The following table holds calculated effective electron mass and band gap for 8 crystals that contain silicon. The calculations used SCAN and were run in GPAW. Before these calculations, the structures were relaxed with PBE. The column of mean atomic mass follows from the chemical formula and was not calculated.

```
crystal    structure  electron mass (mₑ)  band gap (eV)  mean atomic mass (u)
SiSnC2        P6_3mc               0.311           1.35                 42.70
Hf2SiGeO8       Immm               0.406           2.06                 48.81
HfSiO4          Cmmm               0.540           2.40                 45.10
SiC           P6_3mc               0.349           2.58                 20.05
SnSiO4         F-43m               0.487           3.47                 35.13
SiGeO4         F-43m               0.480           4.75                 27.45
HfSiO4         F-43m               0.640           5.31                 45.10
ZrSiO4         F-43m               0.664           5.38                 30.55
```

In most cases, where the band gap is larger, the effective electron mass is larger too. SiGeO4 and HfSiO4 (Cmmm) depart from this pattern. The band gap is larger for SiGeO4 (4.75 eV) than for HfSiO4 (Cmmm) (2.40 eV), yet the effective electron mass of SiGeO4, at 0.480 mₑ, is smaller than the 0.540 mₑ found for HfSiO4 (Cmmm). The largest band gap in the table belongs to ZrSiO4, the smallest band gap to SiSnC2.